Table of change in volume per atom, distance to the site's neighbours and substitution energy for point defects in crystals that contain silicon

This table gives change in volume per atom, distance to the site's neighbours and substitution energy for 18 point defects in crystals that contain silicon, all values calculated with SevenNet-l3i5 in SevenNet 0.13.0.

```
crystal	crystal structure	defect	change in volume (%)	mean distance to neighbours (Å)	substitution energy (eV)
MgSiN2	Pna2_1	Ge-doped, cell of 32 atoms	7.290	2.28	6.7
SiC	P6_3mc	Ge-doped, cell of 48 atoms	2.985	2.26	3.6
Si5GeSnC5	P3m1	Bi-doped, cell of 48 atoms	2.734	2.26	4.1
Si3Ge9N16	P1	Sn-doped, cell of 28 atoms	2.670	2.02	1.3
MnCo2Si	Heusler	In-doped, cell of 32 atoms	2.109	2.58	1.8
CoNi3Si8	Cmmm	Li-doped, cell of 24 atoms	1.919	2.47	1.9
Si5Ge3	R3m	Ga-doped, cell of 32 atoms	0.806	2.44	0.1
W3MoSi8	Pmmm	Al-doped, cell of 24 atoms	0.756	2.65	0.0
SrAl2Si2	P-3m1	Ga-doped, cell of 30 atoms	0.678	2.59	0.3
SiGe	zinc blende	Ga-doped, cell of 32 atoms	0.636	2.48	0.0
Si4GeSnC4	Cm	Al-doped, cell of 30 atoms	0.615	2.04	-0.2
Ti3SiC2	P6_3/mmc	Ge-doped, cell of 48 atoms	0.340	2.73	-0.1
Si7Ge	R3	As-doped, −1.5% biaxial strain in the (0001) plane, cell of 32 atoms	0.306	2.48	-0.2
Si11Ge5	Pm	Ga-doped, cell of 32 atoms	0.277	2.44	0.1
TiSiC2	P3m1	N-doped, −1.5% biaxial strain in the (0001) plane, cell of 32 atoms	-0.175	1.97	-3.3
Cu2HgSiTe4	I-42m	Se-doped, cell of 32 atoms	-1.256	2.54	-0.2
ZrHfSi2S2	P4mm	Ti-doped, cell of 24 atoms	-1.388	2.71	0.7
Ca2SiCO6	R32	Lu-doped, cell of 40 atoms	-1.400	2.25	-1.8
```

Lu-doped Ca2SiCO6 has the smallest change in volume per atom (-1.400 %), and Ge-doped MgSiN2 the largest (7.290 %). A higher substitution energy tends to go with a larger change in volume per atom. Although the substitution energy of Ti-doped ZrHfSi2S2 is higher than that of Al-doped Si4GeSnC4 (0.7 eV against -0.2 eV), its change in volume per atom is smaller (-1.388 % against 0.615 %). All defects are neutral. Their energies are given for atoms exchanged with the pure elements.